**Films with (100) faces compared by surface energy and work function**

The table below lists 10 films with (100) faces with their surface energy and work function, all calculated with PBEsol in VASP.

```
crystal        crystal structure    film  surface energy (J/m²)  work function (eV)
ZrFe2Si2(100)             I4/mmm   5.7 Å                    2.9                 4.7
Hf4CdPt(100)                C2/m   5.6 Å                    2.7                 3.9
CuAu2Pt3(100)               C2/m  17.0 Å                    1.8                 5.4
TaWN2(100)                Pmn2_1   7.6 Å                    1.7                 3.9
MgSc2Ga2(100)             P4/mbm  10.9 Å                    1.6                 3.6
ZrSiTe(100)               P4/nmm  20.4 Å                    1.6                 4.3
TaMnGe4(100)                C2/m   4.1 Å                    1.2                 4.6
Al6Cu(100)                  C2/m  11.2 Å                    1.1                 4.2
Ca4Bi2O(100)              I4/mmm   7.0 Å                    0.9                 3.6
TeSe(100)                     C2  11.1 Å                    0.5                 5.2
```

The highest surface energy in the table belongs to ZrFe2Si2(100) (2.9 J/m²), and the lowest to TeSe(100) (0.5 J/m²). We see no clear link between the work function and the surface energy for these crystals.